For 7 point defects in crystals that contain iron, the table gives the maximum atomic spin moment and defect formation energy as calculated with PBEsol in the unnamed code.

\begin{tabular}{lrrrr}
\hline
crystal & crystal structure & defect & max. spin moment of an atom (μB) & defect formation energy (eV) \\
\hline
Fe2O3 & R-3c & Fe vacancy, cell of 39 atoms & 1.14 & -1.8 \\
FeNiP & P-62m & Ni-on-Fe antisite, cell of 27 atoms & 1.30 & -0.1 \\
KFe2As2 & I4/mmm & As-on-Fe antisite, cell of 25 atoms & 1.54 & 1.3 \\
AlFe3 & Cu3Au type & Fe-on-Al antisite, cell of 32 atoms & 2.42 & 1.0 \\
MnFe2Ni6Pd3 & Pm & Fe-on-Pd antisite (next to 2 Fe, 2 Mn, 6 Ni and 2 Pd), cell of 24 atoms & 3.37 & 0.4 \\
InFe3O6 & R3 & Fe-on-In antisite, cell of 40 atoms & 3.50 & 0.8 \\
NbFeF6 & Fm-3m & Fe-on-Nb antisite, cell of 32 atoms & 3.86 & 3.0 \\
\hline
\end{tabular}

Crystals with a larger maximum atomic spin moment tend to have a higher defect formation energy as well, though not without exception. Compare the Fe-on-Pd antisite in MnFe2Ni6Pd3 and the As-on-Fe antisite in KFe2As2: the first has the larger maximum atomic spin moment, 3.37 μB against 1.54 μB, but its defect formation energy is lower, 0.4 eV against 1.3 eV. With 3.0 eV, the Fe-on-Nb antisite in NbFeF6 has the highest defect formation energy of all, while the defect formation energy of the Fe vacancy in Fe2O3, -1.8 eV, is the lowest in the table.

Each defect is neutral, and its energy is stated for exchange of atoms with the pure elements.